**Calculated Poisson's ratio and elastic constant C13 of crystals that contain silicon**

The table below holds 10 crystals that contain silicon. Its columns give the Poisson's ratio and elastic constant C13. The values come from calculations with PET-OMat-S+D3(BJ) in UPET.

| crystal | Poisson's ratio | C13 (GPa) |
|---|---|---|
| HfSiC2 (P3m1) | 0.3966 | 98.6 |
| ZrSiC2 (P3m1) | 0.3801 | 91.5 |
| Zr3Si3N8 (R-3m) | 0.3676 | 148.3 |
| ZrSiC2 (P6_3mc) | 0.3636 | 95.9 |
| Ti3Si3N8 (R-3m) | 0.3241 | 160.6 |
| CdMoSiO6 (P312) | 0.3132 | 73.1 |
| Y2Ni2SiTe (R3m) | 0.2687 | 72.7 |
| Si3Ge6Sn5 (R3m) | 0.2338 | 22.8 |
| TiSi8SnC10 (R3m) | 0.2307 | 65.7 |
| Si3Ge3N8 (R-3m) | 0.1901 | 81.9 |

Ti3Si3N8 has the highest elastic constant C13 here, 160.6 GPa. Si3Ge6Sn5 has the lowest, 22.8 GPa. Crystals with a higher elastic constant C13 mostly have a higher Poisson's ratio as well. This is a tendency, not a strict rule. An exception appears with Ti3Si3N8 and ZrSiC2 (P3m1). Of the two, Ti3Si3N8 has the higher elastic constant C13: 160.6 GPa versus 91.5 GPa. Its Poisson's ratio, however, is lower: 0.3241 versus 0.3801.

These results do not tell us which crystals can be made. Some of the crystals exist only on paper.